# A survey of films with (11-20) faces that contain bismuth: computed mean nearest-neighbour distance and band gap

The table below collects the mean nearest-neighbour distance and band gap of 18 films with (11-20) faces that contain bismuth, all of which were calculated at the PBE level with VASP 6.6.1.

| crystal | crystal structure | film | mean nearest-neighbour distance (Å) | band gap (eV) |
|---|---|---|---|---|
| Bi(11-20) | R-3m | 11.5 Å | 3.01 | 0.0 |
| Bi2Sb3(11-20) | – | 11 Å, Bi at the surface | 2.92 | 0.0 |
| SnBi2Sb(11-20) | – | 9 Å, Sn at the surface | 3.04 | 0.0 |
| InAu2BiSb2(11-20) | R3m | 7.0 Å | 2.77 | 0.0 |
| AlInBi2(11-20) | R-3m | 8.5 Å | 2.96 | 0.0 |
| TlBi2(11-20) | P6/mmm | 8.6 Å | 3.30 | 0.0 |
| ZnSnBi2(11-20) | R3m | 4.7 Å | 2.79 | 0.4 |
| BaCd2BiSb(11-20) | P3m1 | 9.9 Å | 3.03 | 0.4 |
| LiBiO3(11-20) | R-3c | 5.5 Å | 2.00 | 0.4 |
| CdSnBiP(11-20) | R3m | 8.9 Å | 2.62 | 0.5 |
| AlInBiSb(11-20) | R3m | 9.2 Å | 2.76 | 0.6 |
| SrMg2Bi2(11-20) | P-3m1 | 9.7 Å | 3.01 | 0.7 |
| Al8BiSbAs4P2(11-20) | – | 8 Å, Bi at the surface | 2.45 | 0.9 |
| Al2Ga2BiSbP2(11-20) | – | 8 Å, Bi at the surface | 2.45 | 1.1 |
| Ga2BiP(11-20) | R3m | 4.2 Å | 2.44 | 1.3 |
| TlBiS2(11-20) | R-3m | 8.3 Å | 2.72 | 1.6 |
| CsBiF6(11-20) | R-3 | 8.2 Å | 2.17 | 3.0 |
| NaBiF4(11-20) | R-3m | 6.2 Å | 2.29 | 3.8 |

LiBiO3(11-20) has the smallest mean nearest-neighbour distance in the table, 2.00 Å, whereas that of TlBi2(11-20), 3.30 Å, is the largest. The data suggest that the mean nearest-neighbour distance is generally smaller in crystals whose band gap is larger. One departure from the trend concerns TlBiS2(11-20) and LiBiO3(11-20). Although the band gap of TlBiS2(11-20) is larger, at 1.6 eV compared with 0.4 eV, its mean nearest-neighbour distance is larger, 2.72 Å against 2.00 Å.